# Calculated density of states near the Fermi level, density and lattice parameter a of crystals of the NiAs type that contain selenium

Using VASP 6.6.1 at the rev-vdW-DF2 level, the density of states near the Fermi level, density and lattice parameter a were worked out for 9 crystals of the NiAs type that contain selenium, as the table shows. No calculation was needed for the mean atomic mass, which followed from each formula.

```
crystal,mean atomic mass (u),DOS within 0.2 eV of the Fermi level (states/eV per atom),density (g/cm³),a (Å)
ScSe,62.0,0.71,5.038,3.773
TiSe,63.4,0.62,6.191,3.401
FeSe,67.4,1.11,7.308,3.775
NiSe,68.8,0.65,7.483,3.684
GaSe,74.3,0.30,5.828,3.807
GeSe,75.8,0.14,5.485,3.904
CdSe,95.7,0.07,6.774,4.030
SnSe,98.8,0.17,5.930,4.119
PbSe,143.1,0.03,7.997,4.254
```

Among these crystals, PbSe had the largest lattice parameter a, at 4.254 Å, and TiSe the smallest, at 3.401 Å. Broadly, the crystals with the larger lattice parameters a were also those with the higher mean atomic masses. One exception was ScSe compared with TiSe. Its lattice parameter a was larger, at 3.773 Å versus 3.401 Å, but its mean atomic mass, at 62.0 u, was lower than the 63.4 u of TiSe. Along the series GeSe 3.904 Å, SnSe 4.119 Å, PbSe 4.254 Å, in which one element moved down a group of the periodic table, the lattice parameter a rose at every step.